I ran PBEsol calculations in Quantum ESPRESSO for 6 germanium-doped crystals that contain carbon. The table gives their distance to the site's neighbours, change in volume per atom and gap between filled and empty levels.

<table>
<tr><th>crystal</th><th>crystal structure</th><th>defect</th><th>mean distance to neighbours (Å)</th><th>change in volume (%)</th><th>gap between filled and empty levels (eV)</th></tr>
<tr><td>SiCO4</td><td>P1</td><td>Ge-doped, cell of 24 atoms</td><td>1.75</td><td>5.7</td><td>5.145</td></tr>
<tr><td>SiC</td><td>zinc blende</td><td>Ge-doped, cell of 32 atoms</td><td>2.19</td><td>5.0</td><td>0.296</td></tr>
<tr><td>LiHC2O2</td><td>P-1</td><td>Ge-doped, cell of 36 atoms</td><td>1.53</td><td>4.8</td><td>1.727</td></tr>
<tr><td>SnC</td><td>zinc blende</td><td>Ge-doped, cell of 32 atoms</td><td>2.47</td><td>3.9</td><td>0.286</td></tr>
<tr><td>Si4SnC5</td><td>P3m1</td><td>Ge-doped, cell of 30 atoms</td><td>2.00</td><td>0.9</td><td>0.809</td></tr>
<tr><td>SiPbC2</td><td>P3m1</td><td>Ge-doped, cell of 48 atoms</td><td>2.07</td><td>0.5</td><td>0.000</td></tr>
</table>

- Crystals with a larger gap between filled and empty levels mostly have a smaller distance to the site's neighbours. It is a tendency, not a strict rule.
- Ge-doped SiCO4 is one case that doesn't fit. Its gap between filled and empty levels of 5.145 eV is larger than the 1.727 eV of Ge-doped LiHC2O2. Its distance to the site's neighbours of 1.75 Å is larger than the 1.53 Å of Ge-doped LiHC2O2.
- The largest gap between filled and empty levels belongs to Ge-doped SiCO4, with 5.145 eV. The smallest belongs to Ge-doped SiPbC2, with 0.000 eV.